**Computed densities of states near the Fermi level of crystals that contain selenium**

This table collects calculated densities of states near the Fermi level for 8 crystals that contain selenium. The calculations used PBE+SOC and were carried out in GPAW 26.7.0. The calculations use geometries relaxed earlier with PBE+D3(BJ). The mean atomic mass is not a calculated result but follows directly from the formula.

| crystal | structure | mean atomic mass (u) | DOS within 0.2 eV of the Fermi level (states/eV per atom) |
|---|---|---|---|
| NbTeSe | P6_3mc | 100 | 0.992 |
| ReMoSe4 | P-6m2 | 100 | 0.564 |
| NbMoSe4 | P-6m2 | 84 | 0.462 |
| ReWSe4 | Cm | 114 | 0.386 |
| Ga2SeS2 | P-3m1 | 57 | 0.361 |
| In2SeS2 | P-3m1 | 75 | 0.334 |
| ZrTeSe | P3m1 | 99 | 0.274 |
| TiSeS | P3m1 | 53 | 0.255 |

NbTeSe shows the highest density of states near the Fermi level in the table (0.992 states/eV per atom). The lowest density of states near the Fermi level belongs to TiSeS (0.255 states/eV per atom). There is a positive tendency: where the density of states near the Fermi level is higher, the mean atomic mass is usually higher. The tendency does not hold for Ga2SeS2 and ZrTeSe. Although Ga2SeS2 has a higher density of states near the Fermi level (0.361 states/eV per atom against 0.274 states/eV per atom), its mean atomic mass is lower (57 u against 99 u). A mean density of states near the Fermi level of 0.317 states/eV per atom is found for the 3 crystals that contain sulfur. The other crystals average 0.536 states/eV per atom.